Listed here are 7 films that contain mercury with their electron affinity, ionisation energy and minimum direct gap, as calculated with HISS in the unnamed code. Before these calculations I relaxed the crystal structures with a different method, HSE06.

```
crystal            crystal structure    film  electron affinity (eV)  ionisation energy (eV)  minimum direct gap (eV)
InHgPSe(11-20)                   R3m   6.3 Å                   4.040                     6.1                      2.0
CdHg2Se2S(100)                Cmc2_1   6.4 Å                   4.039                     6.7                      2.7
Cd3Hg2SeS4(100)                I-4m2   6.3 Å                   4.028                     6.2                      2.2
AlAgHg2S4(100)                 I-42m   5.8 Å                   3.864                     7.4                      3.7
MgHgTe2(110)                   I-42d  11.4 Å                   3.680                     6.1                      2.4
Zn3Hg2Se5(100)                  Imm2   4.1 Å                   3.500                     6.5                      3.0
Mg2CdHgTe4(11-20)               P3m1   4.6 Å                   3.031                     6.3                      3.3
```

I see a general tendency for the minimum direct gap to be larger in crystals whose ionisation energy is higher. CdHg2Se2S(100) has a higher ionisation energy than Mg2CdHgTe4(11-20) (6.7 eV against 6.3 eV), yet its minimum direct gap is smaller: 2.7 eV against 3.3 eV.